For 11 crystals that contain selenium, the table gives effective electron mass and minimum direct gap. The values come from GLLB-SC calculations run in GPAW 26.7.0. Before these calculations, all structures had been relaxed with r2SCAN. Unlike the other columns, the mean atomic mass needs no calculation beyond the formula.

```
crystal            electron mass (mₑ)  minimum direct gap (eV)  mean atomic mass (u)
HgSe (P3_221)                    0.63                      1.9                139.78
Cd2TeSe (P-4m2)                  0.08                      1.1                107.85
ZnCd2Te2Se (Imm2)                0.09                      1.2                104.06
In2Se3 (Pnma)                    0.18                      1.9                 93.31
Ga2TeSe2 (P1)                    0.18                      2.1                 85.00
GaAgSe2 (I-42d)                  0.09                      1.1                 83.88
ZnCd3SeS3 (Pm)                   0.15                      2.3                 72.22
SrMgSe2 (P4/mmm)                 0.20                      2.9                 67.47
Mg3HgSe2S2 (Cm)                  0.21                      2.6                 61.95
Zn3CdSeS3 (P3m1)                 0.17                      2.5                 60.46
Be3Cd3SeS5 (P3m1)                0.28                      3.0                 50.29
```

Ga2TeSe2 and GaAgSe2 have nearly the same mean atomic mass, 85.00 u and 83.88 u, but clearly different minimum direct gaps, 2.1 eV and 1.1 eV. On the whole, minimum direct gap runs against mean atomic mass: where the mean atomic mass is higher, the minimum direct gap tends to be smaller. The trend does not hold for HgSe and GaAgSe2. Although the mean atomic mass of HgSe is higher (139.78 u versus 83.88 u), its minimum direct gap is larger (1.9 eV versus 1.1 eV). For the 4 entries that contain sulfur, the mean minimum direct gap comes to 2.6 eV, while the rest come to 1.7 eV. Some of these crystals exist only on paper, and calculations like these cannot show which ones can be made.